# Values of distance to the site's neighbours and change in volume per atom for point defects in crystals that contain gallium

We calculated the distance to the site's neighbours and change in volume per atom of 11 point defects in crystals that contain gallium with PET-OMat-S, using UPET, and collected the results in this table.

| crystal | crystal structure | defect | mean distance to neighbours (Å) | change in volume (%) |
|---|---|---|---|---|
| Ga2O3 | C2/m | 8.33% Sn | 2.003 | 3.015 |
| Ga3InN4 | Pmn2_1 | 8.33% Sn | 2.085 | 2.267 |
| Sc2Al3GaN6 | Amm2 | 16.7% C | 2.157 | 1.930 |
| Al5GaN6 | P31m | Mg-doped, cell of 36 atoms | 2.039 | 1.611 |
| GaAlP2 | R3m | Cd-doped, cell of 32 atoms | 2.516 | 1.503 |
| Al4GaInN6 | P3m1 | Mg-doped, cell of 48 atoms | 2.055 | 0.999 |
| GaInO3 | R3c | 12.5% Zn | 2.163 | 0.822 |
| GaAgO2 | P6_3/mmc | 6.25% N | 2.003 | 0.102 |
| Cr3Ga | Pm-3n | Zn-doped, cell of 32 atoms | 2.559 | -0.034 |
| MnGa4 | Im-3m | Cu-doped, cell of 30 atoms | 2.518 | -0.674 |
| Al2Ga3Sb4As | Imm2 | 12.5% Se | 2.618 | -1.405 |

At 3.015 %, the change in volume per atom of Ga2O3 with 8.33% Sn is the largest change in volume per atom here. The smallest change in volume per atom is that of Al2Ga3Sb4As with 12.5% Se, at -1.405 %. There is a general tendency here: the change in volume per atom is mostly smaller where the distance to the site's neighbours is larger. Sc2Al3GaN6 with 16.7% C and GaAgO2 with 6.25% N go against the trend. With 2.157 Å against 2.003 Å, Sc2Al3GaN6 with 16.7% C has the larger distance to the site's neighbours, yet its change in volume per atom of 1.930 % is larger than the 0.102 % of GaAgO2 with 6.25% N. The mean change in volume per atom is 1.702 % across the 4 crystals that contain nitrogen, compared with 0.476 % across the others. The distance to the site's neighbours hardly tells Cd-doped GaAlP2 and Cu-doped MnGa4 apart (2.516 Å against 2.518 Å). The change in volume per atom does, with 1.503 % against -0.674 %.